## Crystals with the cubic Laves structure: maximum zone-centre phonon frequency without LO shift, minimum optical phonon frequency and lattice parameter a

Calculated values (MACE-MPA-0, MACE 0.3.16) of the maximum zone-centre phonon frequency without LO shift, minimum optical phonon frequency and lattice parameter a for 17 crystals with the cubic Laves structure follow. No calculation lies behind the mean atomic mass. The formula fixes it.

```
crystal  max. phonon at Γ, no LO shift (cm⁻¹)  mean atomic mass (u)  min. optical phonon at Γ (cm⁻¹)  a (Å)
ZrV2                                      144                 64.37                           -26.04  7.356
LuMg2                                     304                 74.53                            49.21  8.443
ZrTa2                                     108                151.04                            52.62  7.867
MgZn2                                     231                 51.69                            60.23  7.356
HfTa2                                     129                180.13                            61.76  7.825
CaPd2                                     220                 84.31                            66.76  7.754
CaPt2                                     202                143.41                            72.18  7.697
CaRh2                                     239                 81.97                            84.88  7.596
LaNi2                                     193                 85.43                            89.90  7.353
HfMo2                                     223                123.46                           101.93  7.549
NbZn2                                     296                 74.56                           103.96  7.141
ZrCo2                                     278                 69.70                           104.89  6.933
ZrMo2                                     209                 94.37                           109.60  7.605
TiMo2                                     246                 79.92                           119.70  7.370
TaV2                                      241                 94.28                           130.95  7.136
V2Mo                                      227                 65.94                           136.56  6.984
ZrCr2                                     318                 65.07                           177.36  7.170
```

- The tendency is clear but not strict: a larger lattice parameter a usually means a lower minimum optical phonon frequency.
- An exception: CaPt2, with lattice parameter a 7.697 Å, has a minimum optical phonon frequency of 72.18 cm⁻¹, while ZrV2, with lattice parameter a 7.356 Å, has -26.04 cm⁻¹. So CaPt2 has the larger lattice parameter a, but its minimum optical phonon frequency is higher.
- Averaged over the 3 crystals that contain vanadium, the lattice parameter a is 7.159 Å. For the remaining crystals it is 7.547 Å.

Phonon frequencies below zero are listed as negative numbers but are in fact imaginary. Their presence means that this form of the structure is not stable.